## Calculated shear modulus, mean nearest-neighbour distance and formation energy of crystals of space group Cc

Using UPET 0.3.1, I obtained the shear modulus, mean nearest-neighbour distance and formation energy of 10 crystals of space group Cc at the PET-MAD-S 1.6+D3(BJ) level. These calculated values are listed in the table. The mean atomic mass column requires no calculation, as it is determined by the formula of each crystal.

| crystal | shear modulus (GPa) | mean nearest-neighbour distance (Å) | formation energy (eV/atom) | mean atomic mass (u) |
|---|---|---|---|---|
| GaInSb2 | 24.42 | 2.6884 | -0.179 | 107 |
| Hg4Se3S | 10.33 | 2.4497 | -0.247 | 134 |
| ZnCdSb3I | 17.20 | 2.7029 | -0.255 | 112 |
| MgAg2GeTeS3 | 16.09 | 2.3687 | -0.580 | 67 |
| Al3As2P | 42.77 | 2.3943 | -0.634 | 44 |
| AlAuSeS | 18.72 | 2.3201 | -0.729 | 84 |
| YGaInN3 | 53.12 | 2.0309 | -0.872 | 53 |
| AlCuSeS | 31.00 | 2.2921 | -0.877 | 50 |
| TaNbP2 | 102.08 | 2.5186 | -1.105 | 84 |
| YAlGaN3 | 75.36 | 1.9522 | -1.399 | 38 |

At 102.08 GPa, the shear modulus of TaNbP2 is the highest in the table. The lowest shear modulus, 10.33 GPa, belongs to Hg4Se3S. As a rule, though not without exception, a crystal with a higher shear modulus has a lower formation energy here. I find a departure from this tendency in GaInSb2 and MgAg2GeTeS3. The shear modulus is 24.42 GPa for GaInSb2 and 16.09 GPa for MgAg2GeTeS3, so it is higher for GaInSb2, yet the formation energy of GaInSb2, -0.179 eV/atom, is higher than the -0.580 eV/atom of MgAg2GeTeS3. Of the crystals in the table, 4 contain sulfur. Their shear modulus averages 19.04 GPa, against 52.49 GPa for all others.

The calculations do not indicate which of these crystals can be synthesized, and some of them are purely hypothetical.